What follows are the calculated formation energy and Fermi velocity of 7 crystals of three elements. The method was PBEsol, and the program was Quantum ESPRESSO. Unlike the other columns, the mean atomic mass is not a calculated value. It is read off the formula.

```
crystal          formation energy (eV/atom)  mean atomic mass (u)  mean Fermi velocity (×10⁵ m/s)
AgBiTe2 (R-3m)                       −0.137                 143.0                           5.778
Ti2AlC (R3m)                         −0.753                  33.7                           4.078
TiVAl2 (P4/mmm)                      −0.308                  38.2                           3.730
FeNi2Pt (R-3m)                       −0.010                  92.1                           3.325
LiZr2Hf (Pmm2)                        0.248                  92.0                           2.462
MgCrO2 (R-3m)                        −1.859                  27.1                           2.328
GaAgO2 (P3m1)                        −0.955                  52.4                           1.326
```

As a rule, the mean atomic mass is higher where the formation energy is higher. The tendency does not hold for LiZr2Hf and AgBiTe2. Of the two, LiZr2Hf has the higher formation energy, at 0.248 eV/atom compared with −0.137 eV/atom. But its mean atomic mass of 92.0 u is lower than the 143.0 u of AgBiTe2. LiZr2Hf has the highest formation energy in the table. The lowest belongs to MgCrO2.